Results for crystals of space group Aea2: formation energy and lattice parameter a

I've put the formation energy and lattice parameter a of 11 crystals of space group Aea2 into the table below. The figures come from PBEsol calculations run in VASP 6.6.1. The mean atomic masses come straight from the chemical formulae rather than from the calculations.

<table>
<tr><th>crystal</th><th>formation energy (eV/atom)</th><th>mean atomic mass (u)</th><th>a (Å)</th></tr>
<tr><td>Sn2CN4</td><td>0.239</td><td>44</td><td>6.245</td></tr>
<tr><td>WSb2O6</td><td>-1.780</td><td>58</td><td>5.313</td></tr>
<tr><td>WSb2S6</td><td>-0.203</td><td>69</td><td>6.841</td></tr>
<tr><td>WBi2O6</td><td>-1.792</td><td>78</td><td>5.468</td></tr>
<tr><td>LaYTe2O2</td><td>-2.378</td><td>86</td><td>6.154</td></tr>
<tr><td>WSb2Se6</td><td>-0.056</td><td>100</td><td>7.257</td></tr>
<tr><td>Ga2Ag2Au</td><td>-0.014</td><td>110</td><td>7.106</td></tr>
<tr><td>Ag2AuPd2</td><td>0.127</td><td>125</td><td>7.933</td></tr>
<tr><td>In2Ag2Au</td><td>0.030</td><td>128</td><td>7.453</td></tr>
<tr><td>Ag2AuSn2</td><td>0.037</td><td>130</td><td>7.289</td></tr>
<tr><td>AuSn2Sb2</td><td>-0.024</td><td>136</td><td>6.565</td></tr>
</table>

The lattice parameter a ranges from 5.313 Å for WSb2O6 up to 7.933 Å for Ag2AuPd2. If you compare two crystals, the one with the higher formation energy usually has the larger lattice parameter a as well. The trend breaks down for Sn2CN4 and WSb2Se6. Although Sn2CN4 has the higher formation energy of the two (0.239 eV/atom and -0.056 eV/atom), its lattice parameter a is smaller than that of WSb2Se6 (6.245 Å and 7.257 Å). Split the table into the 3 crystals that contain oxygen and the rest, and the mean lattice parameter a is 5.645 Å in the first group and 7.086 Å in the second.